# Table of work function and density of states near the Fermi level for films with (010) faces

Listed here are 17 films with (010) faces with their work function and density of states near the Fermi level, all calculated with PBE using VASP 6.6.1.

```json
[
  {"crystal": "TaNb2CN2(010)", "crystal structure": "Imm2", "film": "4.4 Å", "work function (eV)": 3.266, "DOS within 0.2 eV of the Fermi level (states/eV per atom)": 0.4},
  {"crystal": "CoAuSi2(010)", "crystal structure": "Pmc2_1", "film": "6.0 Å", "work function (eV)": 4.417, "DOS within 0.2 eV of the Fermi level (states/eV per atom)": 0.7},
  {"crystal": "TaAl(010)", "crystal structure": "Cmmm", "film": "19.0 Å", "work function (eV)": 4.101, "DOS within 0.2 eV of the Fermi level (states/eV per atom)": 0.5},
  {"crystal": "VSi(010)", "crystal structure": "Amm2", "film": "10.5 Å", "work function (eV)": 4.094, "DOS within 0.2 eV of the Fermi level (states/eV per atom)": 0.7},
  {"crystal": "ZnGa8Pt(010)", "crystal structure": "C222", "film": "5.8 Å", "work function (eV)": 4.022, "DOS within 0.2 eV of the Fermi level (states/eV per atom)": 0.4},
  {"crystal": "TaW(010)", "crystal structure": "Cmmm", "film": "9.3 Å", "work function (eV)": 4.760, "DOS within 0.2 eV of the Fermi level (states/eV per atom)": 0.8},
  {"crystal": "HfMo(010)", "crystal structure": "Cmmm", "film": "7.4 Å", "work function (eV)": 4.246, "DOS within 0.2 eV of the Fermi level (states/eV per atom)": 1.3},
  {"crystal": "NbMo(010)", "crystal structure": "–", "film": "9 Å, Mo at the surface", "work function (eV)": 4.457, "DOS within 0.2 eV of the Fermi level (states/eV per atom)": 1.0},
  {"crystal": "MnFe6Co(010)", "crystal structure": "–", "film": "8 Å, Mn at the surface", "work function (eV)": 4.681, "DOS within 0.2 eV of the Fermi level (states/eV per atom)": 1.0},
  {"crystal": "WP2(010)", "crystal structure": "Cmc2_1", "film": "22.4 Å", "work function (eV)": 4.923, "DOS within 0.2 eV of the Fermi level (states/eV per atom)": 0.3},
  {"crystal": "NbW2(010)", "crystal structure": "Cmmm", "film": "4.5 Å", "work function (eV)": 4.524, "DOS within 0.2 eV of the Fermi level (states/eV per atom)": 1.1},
  {"crystal": "TaNbC2(010)", "crystal structure": "C2/m", "film": "14.2 Å", "work function (eV)": 3.976, "DOS within 0.2 eV of the Fermi level (states/eV per atom)": 0.4},
  {"crystal": "TaNb2N3(010)", "crystal structure": "Amm2", "film": "8.9 Å", "work function (eV)": 4.205, "DOS within 0.2 eV of the Fermi level (states/eV per atom)": 0.5},
  {"crystal": "NbW(010)", "crystal structure": "Cmme", "film": "9.1 Å", "work function (eV)": 4.596, "DOS within 0.2 eV of the Fermi level (states/eV per atom)": 0.9},
  {"crystal": "ZrTiGe2(010)", "crystal structure": "Amm2", "film": "7.7 Å", "work function (eV)": 3.733, "DOS within 0.2 eV of the Fermi level (states/eV per atom)": 0.8},
  {"crystal": "PdTeSe(010)", "crystal structure": "P2_1/c", "film": "9.6 Å", "work function (eV)": 4.785, "DOS within 0.2 eV of the Fermi level (states/eV per atom)": 0.6},
  {"crystal": "Ni3PdSi4(010)", "crystal structure": "P2_1/m", "film": "8.5 Å", "work function (eV)": 4.728, "DOS within 0.2 eV of the Fermi level (states/eV per atom)": 0.4}
]
```

At 4.923 eV, the work function of WP2(010) is the largest in the table. The work function of TaNb2CN2(010), at 3.266 eV, is the smallest. In this table the work function and the density of states near the Fermi level show no clear relation.